A table of ionisation energy, surface energy and electron affinity for films with (100) faces

The table below lists the ionisation energy, surface energy and electron affinity of 9 films with (100) faces, all calculated with LDA in CP2K.

```
crystal,crystal structure,film,ionisation energy (eV),surface energy (J/m²),electron affinity (eV)
TiSiO4(100),Cmmm,9.4 Å,7.819,1.2,7.188
SnSiO4(100),Pmn2_1,4.4 Å,7.244,2.2,7.160
Ga2O3(100),C2/m,12.1 Å,7.384,0.8,5.191
In3SbAsP(100),Imm2,6.5 Å,4.808,0.6,4.764
Sc2GeTe4(100),I-4m2,8.7 Å,4.934,0.4,4.489
SiO2(100),rutile,6.4 Å,9.208,1.7,4.308
AlGa4Sb5(100),Imm2,8.7 Å,4.723,0.7,4.138
Al2O3(100),C2/m,5.8 Å,7.219,0.9,2.752
LaAlO3(100),I4/mcm,5.4 Å,6.116,1.6,2.390
```

Crystals with a higher surface energy mostly have a higher ionisation energy as well. The trend does not hold for LaAlO3(100) and Ga2O3(100). The surface energy of LaAlO3(100) (1.6 J/m²) exceeds that of Ga2O3(100) (0.8 J/m²), while the ionisation energy of LaAlO3(100) (6.116 eV) is lower than the 7.384 eV of Ga2O3(100).

SnSiO4(100) and TiSiO4(100) break the pattern too. SnSiO4(100) has the higher surface energy, 2.2 J/m² against 1.2 J/m², yet its ionisation energy of 7.244 eV is lower than the 7.819 eV of TiSiO4(100). No crystal here has a surface energy above that of SnSiO4(100), 2.2 J/m², and none falls below that of Sc2GeTe4(100), 0.4 J/m².